Crystals of space group Immm that contain boron compared by density, formation energy and lattice parameter a

This table holds 7 crystals of space group Immm that contain boron. Each row gives the density, formation energy and lattice parameter a, calculated with SevenNet-l3i5 in SevenNet 0.13.0.

```
crystal  density (g/cm³)  formation energy (eV/atom)   a (Å)
TaNbB4             9.420                       −0.68  3.1127
ThCr2B6            7.795                       −0.63  3.1088
YCr2B6             5.168                       −0.59  3.0609
LaCr2B6            5.929                       −0.58  3.0978
NiMo2B2            8.674                       −0.52  3.1920
Fe2MoB4            7.149                       −0.42  2.9805
CrB4               4.255                       −0.33  2.8511
```

The table shows a trend. The lattice parameter a is usually larger in crystals whose density is higher. An exception is TaNbB4 against NiMo2B2. Its density is higher (9.420 g/cm³ against 8.674 g/cm³), yet its lattice parameter a is smaller (3.1127 Å against 3.1920 Å). Group the crystals. Those that contain chromium (4 of them) average 5.787 g/cm³ in density. The remaining ones average 8.414 g/cm³.